This section reports elastic constant C12 and mean nearest-neighbour distance of 12 crystals of two elements, computed with PET-OMAD-S in UPET 0.3.1.

```
crystal,C12 (GPa),mean nearest-neighbour distance (Å)
MoN2 (P6_3/mmc),188,1.60
In2O3 (R-3m),145,1.94
TaC (P6_3/mmc),289,2.13
ZrN (WC type),130,2.30
Al2Mo (CdI2 type),119,2.60
Nb2W3 (I4/mmm),175,2.76
Ti3Au (Cu3Au type),123,2.84
Mg3Bi2 (Pn-3m),26,2.93
Zn3Sb (Cu3Au type),79,2.94
LaIn (CsCl type),57,3.36
SrPb3 (Cu3Au type),30,3.50
Ba2Sb (I4/mmm),11,3.53
```

- Crystals with a larger mean nearest-neighbour distance tend to have a lower elastic constant C12, though not in every case.
- The tendency does not hold for Nb2W3 compared with ZrN. With a larger mean nearest-neighbour distance (2.76 Å, against 2.30 Å for ZrN), Nb2W3 has a higher elastic constant C12, 175 GPa against 130 GPa.
- TaC has the highest elastic constant C12 in this set (289 GPa). The lowest value is that of Ba2Sb (11 GPa).